## Density of states near the Fermi level, Fermi velocity and volume per atom of crystals of space group R-3m: calculated values

For 8 crystals of space group R-3m, the density of states near the Fermi level, Fermi velocity and volume per atom given here were obtained from calculations with revTPSS, performed in VASP 6.6.1.

```
crystal  DOS within 0.2 eV of the Fermi level (states/eV per atom)  mean Fermi velocity (×10⁵ m/s)  volume per atom (Å³)
PtIr                                                         1.286                           4.956                 14.52
NiCu                                                         0.840                           3.542                 10.68
NiRu                                                         1.269                           3.743                 12.01
AgSn                                                         0.320                          12.987                 20.91
SiSn                                                         0.261                           4.691                 26.81
Si3Ge                                                        0.442                           8.488                 22.05
AlSb                                                         0.508                          13.913                 22.04
FeNi                                                         0.844                           3.653                 10.85
```

The highest density of states near the Fermi level in the table belongs to PtIr, with 1.286 states/eV per atom. The lowest density of states near the Fermi level is that of SiSn, with 0.261 states/eV per atom. A higher density of states near the Fermi level is, for the most part, accompanied by a smaller volume per atom.

PtIr and NiCu do not follow the tendency. The density of states near the Fermi level is 1.286 states/eV per atom for PtIr and 0.840 states/eV per atom for NiCu, so higher for PtIr, while the volume per atom of PtIr (14.52 Å³) is larger than that of NiCu (10.68 Å³). On average, the density of states near the Fermi level is 0.984 states/eV per atom for the 3 crystals that contain nickel and 0.563 states/eV per atom for the others.